**Mean nearest-neighbour distance, surface energy, work function and density of states near the Fermi level for a set of films with (10-10) faces**

The data set covers 21 films with (10-10) faces. For each of them the table gives the mean nearest-neighbour distance, surface energy, work function and density of states near the Fermi level, calculated with PBE in VASP.

```
crystal,crystal structure,film,mean nearest-neighbour distance (Å),surface energy (J/m²),work function (eV),DOS within 0.2 eV of the Fermi level (states/eV per atom)
ScVC2(10-10),R-3m,4.4 Å,1.906,2.8,3.841,0.74
TiVC2(10-10),R-3m,3.5 Å,1.983,2.8,3.793,0.42
ZrTiN2(10-10),R-3m,4.5 Å,2.004,2.5,3.916,0.49
VMoN2(10-10),P-3m1,4.9 Å,2.030,2.0,4.564,0.57
ZrTaC2(10-10),R-3m,3.7 Å,2.134,2.8,3.162,0.36
Ti4Al2CN(10-10),P-3m1,5.3 Å,2.218,2.3,4.218,0.83
NiS(10-10),NiAs type,6.0 Å,2.311,0.3,5.393,0.65
FeGe(10-10),P6/mmm,5.7 Å,2.421,1.5,4.435,0.64
Ni(10-10),hcp,8.6 Å,2.435,1.9,4.947,1.89
Co2Rh(10-10),CdI2 type,11.3 Å,2.450,2.2,4.626,1.30
Al6Co2CuIr3(10-10),P-3m1,7.3 Å,2.477,2.0,4.577,0.47
FePd(10-10),R-3m,3.9 Å,2.495,1.6,4.544,0.89
FeTe(10-10),NiAs type,14.3 Å,2.574,0.6,4.645,1.07
TaCu(10-10),R-3m,4.8 Å,2.614,1.8,4.199,0.88
NiCuTe2(10-10),P-3m1,10.8 Å,2.615,0.4,4.776,0.61
TiCuSn(10-10),P6_3mc,11.5 Å,2.673,1.3,4.500,0.76
Al5Mo(10-10),P6_322,8.5 Å,2.677,1.9,4.104,0.53
NiPtTe2(10-10),P-3m1,14.5 Å,2.687,0.4,4.669,0.65
CuAuSn2(10-10),P-3m1,14.9 Å,2.690,0.6,4.209,0.42
Pd(10-10),hcp,9.6 Å,2.701,1.3,5.184,1.78
AuSn(10-10),NiAs type,15.3 Å,2.840,0.5,4.139,0.44
```

The surface energy and the mean nearest-neighbour distance tend to run against each other: where the surface energy is higher, the mean nearest-neighbour distance is mostly smaller. Compare Al5Mo(10-10) with NiS(10-10). With 1.9 J/m² against 0.3 J/m², Al5Mo(10-10) has a higher surface energy, yet its mean nearest-neighbour distance of 2.677 Å is larger than the 2.311 Å of NiS(10-10). The 4 crystals that contain carbon have a mean surface energy of 2.7 J/m², the others one of 1.3 J/m².